# The minimum optical phonon frequency and Young's modulus of crystals of three elements

The following table gathers calculated minimum optical phonon frequency and Young's modulus for 10 crystals of three elements. The calculations were performed in UPET at the PET-OMat-S level.

| crystal | min. optical phonon at Γ (cm⁻¹) | Young's modulus (GPa) |
|---|---|---|
| Hf2VC3 (C2/m) | 104 | 413 |
| Al3AuRu2 (P4/mmm) | 72 | 221 |
| MnFe2Ni3 (Pmmm) | 93 | 154 |
| AlCuIr (Pmmm) | 83 | 152 |
| Ga5P4N (Imm2) | 81 | 135 |
| Ta2CoRu (P4/mmm) | 62 | 123 |
| AlW4S8 (F-43m) | 98 | 106 |
| Fe9Pt2Ge (Cmmm) | 44 | 73 |
| Sn7TeSe6 (C2/m) | −37 | 55 |
| ZnCdSb4 (F222) | 31 | 40 |

In most cases, the crystal with the higher minimum optical phonon frequency of a given pair is also the one with the higher Young's modulus. Compare AlW4S8 with Al3AuRu2. With 98 cm⁻¹ against 72 cm⁻¹, AlW4S8 has a higher minimum optical phonon frequency, yet its Young's modulus of 106 GPa is lower than the 221 GPa of Al3AuRu2. The extremes of minimum optical phonon frequency are found in Hf2VC3 (104 cm⁻¹) and Sn7TeSe6 (−37 cm⁻¹). Where a phonon frequency in the table is negative, it stands for an imaginary frequency. Such a frequency means that the crystal is not stable in the structure considered.